## Results for crystals that contain vanadium: density and volume per atom

Below you find the density and volume per atom for 11 crystals that contain vanadium. The numbers are calculated values. We used MACE-MPA-0 in MACE. The mean atomic mass is listed for comparison. It is worked out from the formula alone.

```
crystal,structure,mean atomic mass (u),density (g/cm³),volume per atom (Å³)
VCrCN,P4/mmm,32.2,6.336,8.4
VCr2,cubic Laves,51.6,6.830,12.6
LaVGe3,P6_3/mmc,81.5,7.041,19.2
Ca3VBiO7,I4mm,41.0,4.761,14.3
V2FeRu,P4/mmm,64.7,8.373,12.8
Hf2TiVO8,Cmm2,48.6,6.921,11.7
VWCN,R3m,65.2,11.415,9.5
V3Pb,Pm-3n,90.0,9.493,15.7
VPt2Si3,Pmc2_1,87.6,10.047,14.5
VCrH,Cm,34.6,6.357,9.1
HfVN2,Pmmn,64.4,10.427,10.2
```

Of all crystals here, LaVGe3 has the largest volume per atom: 19.2 Å³. VCrCN has the smallest volume per atom: 8.4 Å³. Compare the mean atomic mass with the volume per atom. On the whole, a higher mean atomic mass comes with a larger volume per atom. The tendency does not always hold. For VWCN the mean atomic mass is 65.2 u, for Ca3VBiO7 it is 41.0 u. The volume per atom of VWCN is 9.5 Å³, which is smaller than the 14.3 Å³ of Ca3VBiO7. Some of these crystals exist only on paper. Calculations of this kind cannot show which of them can be made.